For 18 crystals that contain sulfur the table gives minimum optical phonon frequency, mean nearest-neighbour distance and band gap. The numbers were calculated with HSE06, run in the unnamed code.

```
crystal       structure  min. optical phonon at Γ (cm⁻¹)  mean nearest-neighbour distance (Å)  band gap (eV)
TiS           NiAs type                            259.8                                2.458           0.00
AlWS4              Cmmm                           -228.2                                2.344           0.00
CdPbS2           P4/mmm                            -32.7                                2.863           0.00
AlWS4              C2/m                             83.1                                2.312           0.56
CuGePS              R3m                             76.8                                2.226           0.65
In2CuAgS4           I-4                             51.4                                2.413           1.32
Cu2ZnSnS4           I-4                             75.1                                2.345           1.43
Ba2HfSe2S2       I4/mmm                             57.5                                2.756           1.44
Ga2Cu2Se3S           C2                             66.0                                2.351           1.55
GaInCu2S4           I-4                             74.7                                2.330           1.71
CdCu2SiSe2S2       Fmm2                             54.6                                2.283           1.89
WMoS6              P4/n                             11.2                                2.137           1.89
GaCuS2            I-42d                             80.3                                2.301           2.15
LiIn2AgS4           I-4                             56.4                                2.476           2.41
Al2Au2SeS3           C2                            -29.9                                2.315           2.49
MnCu2SiS4        Pmn2_1                             59.9                                2.219           2.52
Al2TeSeS             Cc                             51.8                                2.372           3.44
Sr2MgS3           P-3m1                             89.4                                2.845           3.45
```

Sorting by minimum optical phonon frequency does not put the band gap in any recognisable order. The minimum optical phonon frequency barely separates In2CuAgS4 (51.4 cm⁻¹) from Al2TeSeS (51.8 cm⁻¹). The band gap does: 1.32 eV against 3.44 eV. Negative values in the phonon column are how imaginary frequencies are listed. Any such value means the structure is unstable in this form.